Table of density and volume per atom: crystals of space group P4/mmm that contain sulfur

This table holds density and volume per atom of 12 crystals of space group P4/mmm that contain sulfur. Each value is a vdW-DF-C09 result from SIESTA.

```
crystal    density (g/cm³)  volume per atom (Å³)
Mg2SO                  2.9                  14.0
Sr2SO                  4.1                  22.5
Li2BiSbS4              4.7                  21.0
GeSnS2                 4.8                  22.2
Ba2SO                  4.9                  27.2
CdSnS2                 5.6                  21.9
WSO2                   6.0                  17.0
PbSnS2                 6.4                  25.4
Cd2SeS                 6.6                  21.3
Cd2SO                  6.8                  16.6
Cd4Se3S                6.9                  21.7
HgSnS2                 7.2                  22.0
```

In this table, density and volume per atom show no clear relation. Density is the mean atomic mass divided by the volume per atom. With mass in u and volume in Å³, multiplying by 1.6605 gives g/cm³. 7.2 g/cm³ for HgSnS2 is the highest density listed. The lowest is 2.9 g/cm³, for Mg2SO.